## Crystals of space group P3m1 that contain carbon: lattice parameter a, density and formation energy

Calculations with LDA in SIESTA 5.4.2 gave the lattice parameter a, density and formation energy shown here. The set covers 20 crystals of space group P3m1 that contain carbon.

| crystal | a (Å) | density (g/cm³) | formation energy (eV/atom) |
|---|---|---|---|
| Nb3VC2 | 3.05 | 7.6 | -0.507 |
| ZrSi3C4 | 3.18 | 4.0 | -0.091 |
| TiPbSeC | 3.27 | 7.3 | 0.042 |
| ZrSi3Ge2C2 | 3.19 | 4.8 | 0.105 |
| HfSi3Ge2C2 | 3.18 | 6.1 | 0.121 |
| Zr3Ge2Sn3C4 | 3.63 | 6.0 | 0.252 |
| SiGe2C3 | 3.17 | 5.0 | 0.282 |
| SiGe3C2 | 3.09 | 5.0 | 0.385 |
| TaPC2 | 3.10 | 7.6 | 0.418 |
| TiSnPbC | 3.39 | 7.8 | 0.420 |
| NbSiSnC | 3.12 | 6.5 | 0.484 |
| SiSn3C2 | 3.28 | 6.1 | 0.524 |
| Ta4Ge3Sn2C3 | 3.21 | 9.6 | 0.544 |
| SiGe3Sn3C | 4.00 | 5.4 | 0.545 |
| Ta3Ge2Sn3C4 | 3.35 | 8.6 | 0.554 |
| GeSn3C2 | 3.77 | 6.4 | 0.793 |
| SiPb3C2 | 3.34 | 9.3 | 0.827 |
| GeSn8C7 | 3.61 | 6.7 | 0.834 |
| TaBiC2 | 3.58 | 10.1 | 0.837 |
| GePb3C2 | 3.92 | 8.8 | 1.243 |

Top of the range in lattice parameter a: SiGe3Sn3C, 4.00 Å. Bottom: Nb3VC2, 3.05 Å. In most cases, where the lattice parameter a is larger, the formation energy is higher. The trend fails for Zr3Ge2Sn3C4 against Ta4Ge3Sn2C3. Lattice parameter a: 3.63 Å and 3.21 Å. Formation energy: 0.252 eV/atom and 0.544 eV/atom. The formation energy of Zr3Ge2Sn3C4 is lower despite the larger lattice parameter a. Only one element is swapped, moving down its group. The lattice parameter a goes up step by step: SiGe3C2 3.09 Å, SiSn3C2 3.28 Å, SiPb3C2 3.34 Å.

Not every crystal here is known to be makeable. Some exist only on paper. These calculations do not settle that question.